Values of ionisation energy and minimum direct gap are given for 8 films with (001) faces. All were calculated with LDA in GPAW 26.7.0. Structures: relaxed with PBEsol prior to the calculations reported here.

```
crystal,crystal structure,film,ionisation energy (eV),minimum direct gap (eV)
RbCl(001),rock salt,6.5 Å,6.25,4.661
SnF2(001),P4_12_12,12.4 Å,5.70,3.987
CaMgO4(001),P2_1/c,7.7 Å,4.89,3.096
WPbO4(001),I4_1/a,11.9 Å,7.37,2.923
TeO2(001),P4_12_12,9.3 Å,5.59,2.625
AlGaO3(001),C2/m,11.1 Å,6.99,1.881
Ga2O3(001),C2/m,11.3 Å,7.13,1.136
Pb3SeS2(001),Immm,12.7 Å,4.54,0.865
```

The minimum direct gap is largest for RbCl(001) (4.661 eV) and smallest for Pb3SeS2(001) (0.865 eV). Between ionisation energy and minimum direct gap there is no evident correlation here.